The table below lists the surface energy, ionisation energy and band gap of 15 films with (11-20) faces. All values were calculated with PBE using CP2K.

```
crystal,crystal structure,film,surface energy (J/m²),ionisation energy (eV),band gap (eV)
Sc2SeC(11-20),P3m1,3.8 Å,0.250,4.778,0.98
ZnHgSe2(11-20),R3m,6.3 Å,0.199,5.603,1.15
SnGeSiC(11-20),P3m1,7.5 Å,0.776,4.528,0.18
BaHfS3(11-20),P3m1,6.7 Å,-0.033,5.400,2.22
SnPb4S5(11-20),R-3m,8.4 Å,0.249,4.387,1.14
ZnHgO2(11-20),P3m1,6.8 Å,0.329,6.189,1.18
LuF3(11-20),P-3m1,5.8 Å,0.440,7.686,6.18
RbKGeF6(11-20),P3m1,5.9 Å,0.298,7.417,5.35
CdS(11-20),NiAs type,11.5 Å,0.294,6.199,1.39
ScAlO3(11-20),R3c,7.7 Å,1.469,6.561,3.68
LiNbS3(11-20),R3c,9.5 Å,0.246,6.438,1.16
LiGaSe2(11-20),R3m,12.2 Å,0.190,5.533,0.91
In2CS(11-20),R3m,3.8 Å,0.625,5.281,1.02
GaP(11-20),R-3m,7.8 Å,0.772,5.195,1.02
TiSiC2(11-20),P3m1,4.9 Å,2.032,4.173,0.38
```

Among the crystals listed, LuF3(11-20) has the largest band gap, at 6.18 eV, whereas the smallest band gap, 0.18 eV, belongs to SnGeSiC(11-20). As a rule, though not without exceptions, the crystals with the higher ionisation energies are also those with the larger band gaps. An exception is provided by LiGaSe2(11-20) and SnPb4S5(11-20). The ionisation energy is higher for LiGaSe2(11-20), at 5.533 eV compared with 4.387 eV, yet the band gap of LiGaSe2(11-20) is smaller, at 0.91 eV compared with 1.14 eV. LiNbS3(11-20) and BaHfS3(11-20) constitute a further case in which the tendency is not obeyed. Despite the higher ionisation energy of LiNbS3(11-20) (6.438 eV, as against 5.400 eV), the band gap calculated for LiNbS3(11-20), 1.16 eV, is smaller than the 2.22 eV of BaHfS3(11-20). When the 4 crystals that contain carbon are taken separately, their band gaps average 0.64 eV. The other crystals average 2.31 eV. Although ScAlO3(11-20) and LiNbS3(11-20) hardly differ in the ionisation energy, at 6.561 eV and 6.438 eV, a clear difference is seen in the band gap, at 3.68 eV and 1.16 eV.